The table below contains 16 crystals of the CsCl type, together with their bulk modulus and lattice parameter a as calculated in LAMMPS with EAM.

| crystal | bulk modulus (GPa) | a (Å) |
|---|---|---|
| AgPb | 67.2 | 3.5906 |
| ZrCu | 109.6 | 3.1901 |
| TiCu | 114.9 | 3.0857 |
| TiNi | 129.6 | 3.0474 |
| ZrTa | 148.5 | 3.4339 |
| TiPd | 150.4 | 3.2247 |
| AlCo | 156.9 | 2.7968 |
| TiPt | 169.7 | 3.2183 |
| FePd | 170.2 | 2.9736 |
| CoMo | 185.9 | 3.0149 |
| FeCo | 187.9 | 2.8333 |
| TaMo | 217.6 | 3.2220 |
| AuPt | 225.8 | 3.2437 |
| TaW | 242.9 | 3.2251 |
| CoW | 261.0 | 3.0191 |
| WMo | 295.4 | 3.1681 |

Of all crystals listed, AgPb has the largest lattice parameter a (3.5906 Å), while AlCo has the smallest (2.7968 Å). There is no clear tendency linking the bulk modulus to the lattice parameter a here. For ZrCu and WMo, the lattice parameter a is nearly equal (3.1901 Å and 3.1681 Å), while the bulk modulus differs markedly (109.6 GPa and 295.4 GPa).